We tabulate the net spin moment per atom and formation energy for 15 crystals that contain strontium. Every entry was calculated. The method is PBE, and the program is SIESTA.

| crystal | structure | net moment per atom (μB) | formation energy (eV/atom) |
|---|---|---|---|
| SrRu2PbO6 | I-42m | 0.353 | -1.4637 |
| Sr2MnFeO6 | P4/mmm | 0.681 | -2.2560 |
| Ba3SrMn4O12 | P-3m1 | 0.600 | -2.3712 |
| SrIrO3 | Cmcm | 0.081 | -1.7161 |
| Sr3HfMn2O9 | P4/mmm | 0.403 | -2.6779 |
| BaSrRu2O6 | Fm-3m | 0.365 | -1.8748 |
| SrRuO3 | P4/mbm | 0.384 | -1.9085 |
| Sr2Fe2O5 | P4/mmm | 0.822 | -2.1751 |
| BaSr2Ru3O9 | P4/mmm | 0.386 | -1.9547 |
| SrCaNbFeO6 | F-43m | 0.494 | -2.6075 |
| BaSrTiRuO6 | P4mm | 0.071 | -2.6665 |
| SrCoSO2 | P4/mmm | 0.000 | -1.2727 |
| Sr2HfFeO6 | Fm-3m | 0.200 | -2.7564 |
| Sr2ZrRuO6 | C2/m | 0.200 | -2.6422 |
| Sr2HfRuO6 | I4/m | 0.200 | -2.7637 |

Of all crystals here, Sr2Fe2O5 has the largest net spin moment per atom. Its value is 0.822 μB. The smallest net spin moment per atom is that of SrCoSO2, at 0.000 μB. In this table, the formation energy and the net spin moment per atom show no clear relation.

The mean net spin moment per atom is 0.549 μB for the 4 crystals that contain iron. It is 0.277 μB for the others. The formation energy hardly differs between Sr3HfMn2O9 and BaSrTiRuO6. It is -2.6779 eV/atom and -2.6665 eV/atom. The net spin moment per atom is clearly different, at 0.403 μB and 0.071 μB.